Listed below are the formation energy and density of states near the Fermi level of 15 crystals of space group Amm2 that contain germanium, each computed at the PBE level with SIESTA 5.4.2.

| crystal | formation energy (eV/atom) | DOS within 0.2 eV of the Fermi level (states/eV per atom) |
|---|---|---|
| CoPd3Ge2 | -0.08 | 0.97 |
| Si2Ge3Sn2C | 0.36 | 0.22 |
| PdIr5SiGe2 | -0.14 | 0.99 |
| NiPt2Ge2 | -0.31 | 0.43 |
| W2Si3Ge | -0.19 | 0.12 |
| PdRu5SiGe2 | -0.09 | 0.88 |
| Ti3Pd2PtGe3 | -0.69 | 0.52 |
| Ti3NiPd2Ge3 | -0.65 | 0.56 |
| Hf2Si2Ge3C | 0.23 | 0.49 |
| ScNbGe2 | -0.40 | 0.60 |
| PdPt5SiGe2 | -0.47 | 0.23 |
| Nb2Si2Ge3C | 0.49 | 0.68 |
| BaScSiGe | -0.53 | 0.77 |
| Ti3CoPd2Ge3 | -0.62 | 0.76 |
| Co5PdSiGe2 | -0.17 | 0.86 |

No clear relation between the formation energy and the density of states near the Fermi level was found in this table. The density of states near the Fermi level ranged from 0.12 states/eV per atom for W2Si3Ge to 0.99 states/eV per atom for PdIr5SiGe2. Averaged over the 3 crystals that contain cobalt, the density of states near the Fermi level was 0.86 states/eV per atom, whereas the average over the rest was 0.54 states/eV per atom.